Calculated values of density and bulk modulus are given for 13 crystals of two elements. All calculations were carried out in VASP 6.6.1 at the r2SCAN level.

```
crystal,structure,density (g/cm³),bulk modulus (GPa)
SrCl2,fluorite,3.08,37.39
LiH,rock salt,0.82,39.12
MgCd,R-3m,5.24,47.04
CuBr,zinc blende,5.26,49.72
Mg2Ni,antifluorite,3.17,57.71
Mg2Ge,Pnma,3.38,58.14
TiSi,Cmmm,4.37,137.66
VSi,rock salt,4.54,145.75
PdSi,NiAs type,7.15,160.06
IrGe,Pnma,14.03,188.31
AlW,Cmmm,11.52,211.37
SnO2,P4_2/mnm,6.87,215.17
NiRu,P4/mmm,10.98,276.32
```

The highest density in the table is found for IrGe (14.03 g/cm³), the lowest for LiH (0.82 g/cm³). Crystals with a higher bulk modulus tend to have a higher density as well.

Against this tendency, the density of Mg2Ge (3.38 g/cm³) is lower than that of MgCd (5.24 g/cm³), even though the bulk modulus of Mg2Ge (58.14 GPa) is higher than that of MgCd (47.04 GPa). A further exception is found for TiSi and CuBr: the bulk modulus of TiSi is higher (137.66 GPa against 49.72 GPa), yet its density is lower (4.37 g/cm³ against 5.26 g/cm³).